For 9 crystals that contain strontium, the following table gives the maximum zone-centre phonon frequency without LO shift, minimum optical phonon frequency and volume per atom as calculated with PBEsol in VASP 6.6.1.

```json
[
  {"crystal": "SrZrCO", "structure": "P3m1", "max. phonon at Γ, no LO shift (cm⁻¹)": 566, "min. optical phonon at Γ (cm⁻¹)": 115, "volume per atom (Å³)": 18.60},
  {"crystal": "NaSrP", "structure": "P-62m", "max. phonon at Γ, no LO shift (cm⁻¹)": 248, "min. optical phonon at Γ (cm⁻¹)": 90, "volume per atom (Å³)": 24.75},
  {"crystal": "SrCaHg2", "structure": "Heusler", "max. phonon at Γ, no LO shift (cm⁻¹)": 152, "min. optical phonon at Γ (cm⁻¹)": 49, "volume per atom (Å³)": 28.08},
  {"crystal": "BaSrZrTiO6", "structure": "Pmm2", "max. phonon at Γ, no LO shift (cm⁻¹)": 777, "min. optical phonon at Γ (cm⁻¹)": 72, "volume per atom (Å³)": 13.45},
  {"crystal": "SrAl2Bi2", "structure": "P6_3/mmc", "max. phonon at Γ, no LO shift (cm⁻¹)": 382, "min. optical phonon at Γ (cm⁻¹)": 28, "volume per atom (Å³)": 31.57},
  {"crystal": "SrPH", "structure": "R3m", "max. phonon at Γ, no LO shift (cm⁻¹)": 2095, "min. optical phonon at Γ (cm⁻¹)": 163, "volume per atom (Å³)": 20.02},
  {"crystal": "SrCu2O3", "structure": "Cmmm", "max. phonon at Γ, no LO shift (cm⁻¹)": 620, "min. optical phonon at Γ (cm⁻¹)": 107, "volume per atom (Å³)": 13.08},
  {"crystal": "SrSnO3", "structure": "cubic perovskite", "max. phonon at Γ, no LO shift (cm⁻¹)": 691, "min. optical phonon at Γ (cm⁻¹)": 60, "volume per atom (Å³)": 13.42},
  {"crystal": "SrCaPBr", "structure": "P4/mmm", "max. phonon at Γ, no LO shift (cm⁻¹)": 211, "min. optical phonon at Γ (cm⁻¹)": 69, "volume per atom (Å³)": 27.51}
]
```

Of all the crystals in the table, SrAl2Bi2 has the largest volume per atom at 31.57 Å³, while SrCu2O3 has the smallest volume per atom at 13.08 Å³. The volume per atom and the maximum zone-centre phonon frequency without LO shift mostly pull in opposite directions here: a larger volume per atom usually comes with a lower maximum zone-centre phonon frequency without LO shift. Not all crystals follow this pattern. The volume per atom is larger for SrPH (20.02 Å³) than for SrCu2O3 (13.08 Å³), whereas the maximum zone-centre phonon frequency without LO shift of SrPH (2095 cm⁻¹) is higher than that of SrCu2O3 (620 cm⁻¹). SrAl2Bi2 is a further exception. Its volume per atom is larger than that of SrCaPBr (31.57 Å³ against 27.51 Å³), yet its maximum zone-centre phonon frequency without LO shift is higher than that of SrCaPBr (382 cm⁻¹ against 211 cm⁻¹).